Results for crystals of space group I-4: formation energy and maximum zone-centre phonon frequency without LO shift

Below are calculated values for 13 crystals of space group I-4. The table gives the formation energy and maximum zone-centre phonon frequency without LO shift, computed with PET-MAD-S 1.6 in UPET 0.3.1. The mean atomic mass is not a result of the calculations. It follows from the formula.

| crystal | mean atomic mass (u) | formation energy (eV/atom) | max. phonon at Γ, no LO shift (cm⁻¹) |
|---|---|---|---|
| AlCuSn2P4 | 56 | −0.2720 | 414.8 |
| CdAu2SiSe4 | 106 | −0.2747 | 365.4 |
| Cu2GePbS4 | 67 | −0.3794 | 335.0 |
| AlGaCu2Te4 | 92 | −0.3969 | 296.4 |
| CdAg2SiSe4 | 84 | −0.4498 | 379.6 |
| In2CuAuS4 | 77 | −0.5267 | 313.9 |
| BeAg2SnS4 | 59 | −0.5778 | 519.5 |
| Zn2GaPN4 | 36 | −0.6340 | 867.6 |
| Zn5Te4Se | 92 | −0.6429 | 203.0 |
| Si5PbN8 | 33 | −0.7207 | 1030.8 |
| K2HgSiSe4 | 78 | −0.9050 | 405.9 |
| K2ZnSiSe4 | 61 | −1.0489 | 411.1 |
| YAl2InN4 | 39 | −1.1976 | 703.3 |

Si5PbN8 has the highest maximum zone-centre phonon frequency without LO shift in the table, 1030.8 cm⁻¹. Zn5Te4Se has the lowest, 203.0 cm⁻¹. Crystals with a higher maximum zone-centre phonon frequency without LO shift mostly have a lower mean atomic mass. An exception to the trend: CdAu2SiSe4 has a higher maximum zone-centre phonon frequency without LO shift than In2CuAuS4 (365.4 cm⁻¹ against 313.9 cm⁻¹), but a higher mean atomic mass (106 u against 77 u). Of the crystals in the table, 3 contain nitrogen. They average 867.2 cm⁻¹ in maximum zone-centre phonon frequency without LO shift. The remaining crystals average 364.5 cm⁻¹.